The table lists the minimum direct gap and ionisation energy of 12 films that contain germanium, calculated with PBE+D3 in VASP 6.6.1. Prior to these calculations, the structures were relaxed with PBEsol.

| crystal | crystal structure | film | minimum direct gap (eV) | ionisation energy (eV) |
|---|---|---|---|---|
| GeO2(100) | rutile | 4.4 Å | 2.806 | 8.6 |
| SiGeO4(110) | I4_1md | 8.6 Å | 2.956 | 8.5 |
| GeSnO4(100) | Cmmm | 6.5 Å | 1.195 | 8.1 |
| Ge3N4(0001) | P6_3/m | 7.7 Å | 0.793 | 6.0 |
| Ge2SiN4(010) | P2_1/m | 7.6 Å | 0.973 | 5.9 |
| Si2GeN4(010) | P2_1/m | 7.4 Å | 1.030 | 5.8 |
| Si2GeC(100) | Pmn2_1 | 9.9 Å | 0.553 | 4.9 |
| MgGeN2(100) | Pna2_1 | 11.0 Å | 1.463 | 4.8 |
| SiGe2Sn(11-20) | R3m | 8.2 Å, H-capped | 1.151 | 4.5 |
| SnGeSiC(11-20) | R3m | 7.5 Å | 0.260 | 4.5 |
| GeSn(11-20) | P3m1 | 8.6 Å, H-capped | 0.547 | 4.5 |
| SiGe7(110) | C2/m | 13.0 Å, H-capped | 0.553 | 4.4 |

The minimum direct gap tended to rise with the ionisation energy. The comparison of Ge3N4(0001) with MgGeN2(100) ran counter to this: an ionisation energy of 6.0 eV against 4.8 eV came with a minimum direct gap of 0.793 eV against 1.463 eV, so the minimum direct gap of Ge3N4(0001) was smaller.

Si2GeC(100) and SiGe2Sn(11-20) also departed from the trend. Although the ionisation energy of Si2GeC(100) (4.9 eV) was higher than that of SiGe2Sn(11-20) (4.5 eV), the minimum direct gap of Si2GeC(100) was smaller, at 0.553 eV compared with 1.151 eV. Among these crystals, the minimum direct gap was largest for SiGeO4(110), with 2.956 eV, and smallest for SnGeSiC(11-20), with 0.260 eV. A mean minimum direct gap of 2.319 eV was found for the 3 crystals that contain oxygen, and one of 0.814 eV for the rest.